What follows is a table of 11 crystals of space group P6/mmm that contain germanium together with their maximum atomic spin moment and mean nearest-neighbour distance, each value calculated with PBE in VASP.

```
crystal        max. spin moment of an atom (μB)  mean nearest-neighbour distance (Å)
EuGe2                                      6.51                               2.8005
NdMn6Ge6                                   2.79                               2.5525
YMn6Si2Ge2Sn2                              2.12                               2.5989
YMn6Ge6                                    2.09                               2.5483
ScMn6Ge6                                   2.08                               2.5403
YMn6Si4Ge2                                 1.99                               2.4678
HfCo6Ge6                                   0.00                               2.4531
LuCo6Ge6                                   0.00                               2.4628
MgCo6Ge6                                   0.00                               2.4473
ZrCo6Ge6                                   0.00                               2.4561
ScCo6Ge6                                   0.00                               2.4543
```

Across the table, crystals with a larger mean nearest-neighbour distance mostly have a larger maximum atomic spin moment as well, although the link is not strict. One exception is YMn6Si2Ge2Sn2 compared with NdMn6Ge6. Although the mean nearest-neighbour distance of YMn6Si2Ge2Sn2 is larger, at 2.5989 Å against 2.5525 Å, its maximum atomic spin moment of 2.12 μB is smaller than the 2.79 μB of NdMn6Ge6. For the 5 entries that contain cobalt, the maximum atomic spin moment averages 0.00 μB, compared with 2.93 μB for all other entries.